## On the formation energy, density of states near the Fermi level and lattice parameter a of crystals of space group P4/nmm that contain nitrogen

For 11 crystals of space group P4/nmm that contain nitrogen we list here the formation energy, density of states near the Fermi level and lattice parameter a, which were obtained from calculations with PBE, carried out in Quantum ESPRESSO.

```
crystal  formation energy (eV/atom)  DOS within 0.2 eV of the Fermi level (states/eV per atom)  a (Å)
AlRuN                         0.306                                                       0.37  2.713
NbAlN                        -0.579                                                       0.38  2.967
TaAlN                        -0.579                                                       0.39  2.947
HfTiN2                       -1.712                                                       0.40  3.128
AlMoN                        -0.141                                                       0.44  2.831
LaNiBN                       -0.941                                                       0.45  3.741
TaVN                         -0.869                                                       0.48  3.068
CrWN                         -0.145                                                       0.52  2.973
VAlN                         -0.607                                                       0.57  2.866
TaNbN                        -0.707                                                       0.60  3.145
RuWN                         -0.024                                                       0.72  2.829
```

Of the crystals listed, LaNiBN has the largest lattice parameter a, 3.741 Å, and AlRuN the smallest, at 2.713 Å. Comparing the lattice parameter a with the formation energy, one finds that a larger lattice parameter a goes with a lower formation energy in most of the table. A departure from this tendency is seen for CrWN and VAlN. Of the two, CrWN has the larger lattice parameter a, 2.973 Å compared with 2.866 Å, whereas its formation energy, -0.145 eV/atom, is higher than the -0.607 eV/atom of VAlN. Where a single element is replaced by the next one down its group, the lattice parameter a goes up at some steps and down at others, as the series VAlN 2.866 Å, NbAlN 2.967 Å, TaAlN 2.947 Å shows.